Here are 12 point defects in crystals that contain rubidium, each with its change in volume per atom and distance to the site's neighbours. The numbers come from calculations with MACE-MPA-0, run in MACE.

```
crystal     crystal structure                                           defect  change in volume (%)  mean distance to neighbours (Å)
Rb2GeS3                  C2/m                                          16.7% N                  −5.3                            1.741
RbIn6Au4                P-6m2                                           25% Cu                  −3.0                            2.869
Rb                        bcc                       Na-doped, cell of 32 atoms                  −1.6                            4.665
RbH                 rock salt                        K-doped, cell of 54 atoms                  −0.6                            2.900
RbC8                   P6/mmm                                          12.5% N                  −0.2                            1.424
RbCl                     R-3m  6.25% Ba, +1% biaxial strain in the (111) plane                   0.3                            3.296
RbZn4As3               P4/mmm                       Sn-doped, cell of 32 atoms                   0.6                            2.731
RbSn2AsBr2              P-6m2                       Te-doped, cell of 24 atoms                   0.7                            3.365
Rb3Cr2Cl9            P6_3/mmc                       Br-doped, cell of 28 atoms                   0.9                            2.625
RbScCdN2                P-4m2                       Cs-doped, cell of 30 atoms                   1.0                            3.247
RbLuO2                   R-3m                                           25% Hf                   1.1                            2.161
RbKH2                  P4/mmm                       Cs-doped, cell of 32 atoms                   2.1                            3.093
```

There is no clear link between the change in volume per atom and the distance to the site's neighbours in these crystals. The change in volume per atom spans a range from −5.3 % for Rb2GeS3 with 16.7% N to 2.1 % for Cs-doped RbKH2.